For 10 crystals of space group P4/mmm, the table gives the volume per atom and density as calculated with r2SCAN in the unnamed code. Unlike the other columns, the mean atomic mass is taken from the formula.

```
crystal  volume per atom (Å³)  mean atomic mass (u)  density (g/cm³)
Ca2SeO                  20.71                  43.8            3.511
CdS                     19.36                  72.2            6.196
BaCaS2                  28.73                  60.4            3.490
TaSn                    19.62                 149.8           12.683
Ba                      59.66                 137.3            3.822
CuO                     10.87                  39.8            6.076
Sr2TeO                  29.28                  79.7            4.520
Sn2TeSe                 29.88                 111.0            6.170
FeSi2                   12.22                  37.3            5.074
KZnF3                   13.29                  32.3            4.036
```

At 59.66 Å³, the volume per atom of Ba is the largest in the table. At 10.87 Å³, that of CuO is the smallest. A larger volume per atom tends to go with a higher mean atomic mass. Sr2TeO goes against this: its volume per atom is larger than that of TaSn (29.28 Å³ against 19.62 Å³), yet its mean atomic mass is lower (79.7 u against 149.8 u). Ca2SeO also deviates. Its volume per atom of 20.71 Å³ is larger than the 19.36 Å³ of CdS, but its mean atomic mass of 43.8 u is lower than the 72.2 u of CdS. With 19.36 Å³ and 19.62 Å³, CdS and TaSn are close in volume per atom, while their mean atomic mass is clearly apart (72.2 u and 149.8 u).